Point defects in crystals that contain oxygen: change in volume per atom and distance to the site's neighbours

The change in volume per atom and distance to the site's neighbours shown here were calculated for 11 point defects in crystals that contain oxygen with UPET 0.3.1 at the PET-OMAD-S level.

```json
[
  {"crystal": "IrO2", "crystal structure": "rutile", "defect": "6.25% Se", "change in volume (%)": 0.51, "mean distance to neighbours (Å)": 2.0159},
  {"crystal": "MgZnO2", "crystal structure": "C2/m", "defect": "H-doped, cell of 36 atoms", "change in volume (%)": 1.41, "mean distance to neighbours (Å)": 2.2189},
  {"crystal": "BaZrO3", "crystal structure": "cubic perovskite", "defect": "Ni-doped, cell of 35 atoms", "change in volume (%)": -3.69, "mean distance to neighbours (Å)": 1.9437},
  {"crystal": "CdO", "crystal structure": "rock salt", "defect": "25% In", "change in volume (%)": 2.01, "mean distance to neighbours (Å)": 2.3644},
  {"crystal": "ReO3", "crystal structure": "ReO3 type", "defect": "11.1% Ta", "change in volume (%)": 1.35, "mean distance to neighbours (Å)": 1.9473},
  {"crystal": "TiSn3O8", "crystal structure": "Immm", "defect": "11.1% Al", "change in volume (%)": -1.89, "mean distance to neighbours (Å)": 1.9570},
  {"crystal": "Bi2SeO2", "crystal structure": "I4/mmm", "defect": "10% Ga", "change in volume (%)": -1.02, "mean distance to neighbours (Å)": 1.9041},
  {"crystal": "SnO2", "crystal structure": "Pbcn", "defect": "12.5% F", "change in volume (%)": 5.94, "mean distance to neighbours (Å)": 2.2527},
  {"crystal": "BaWO4", "crystal structure": "I4_1/a", "defect": "3.12% Se", "change in volume (%)": 3.01, "mean distance to neighbours (Å)": 2.2999},
  {"crystal": "BaTiO3", "crystal structure": "Amm2", "defect": "8.33% Cl, +0.5% biaxial strain in the (001) plane", "change in volume (%)": 2.78, "mean distance to neighbours (Å)": 2.3714},
  {"crystal": "SiGe3O8", "crystal structure": "P2/m", "defect": "8.33% Al", "change in volume (%)": -0.18, "mean distance to neighbours (Å)": 1.8876}
]
```

For most crystals, the larger the distance to the site's neighbours, the larger the change in volume per atom. Compare Ni-doped BaZrO3 and SiGe3O8 with 8.33% Al. With 1.9437 Å, the distance to the site's neighbours of Ni-doped BaZrO3 is larger than the 1.8876 Å of SiGe3O8 with 8.33% Al, yet its change in volume per atom, -3.69 %, is smaller than -0.18 %. With distances to the site's neighbours of 1.9437 Å and 1.9473 Å, Ni-doped BaZrO3 and ReO3 with 11.1% Ta are close in distance to the site's neighbours. Their changes in volume per atom, -3.69 % and 1.35 %, differ clearly. The largest distance to the site's neighbours belongs to BaTiO3 with 8.33% Cl with 2.3714 Å, the smallest distance to the site's neighbours to SiGe3O8 with 8.33% Al with 1.8876 Å.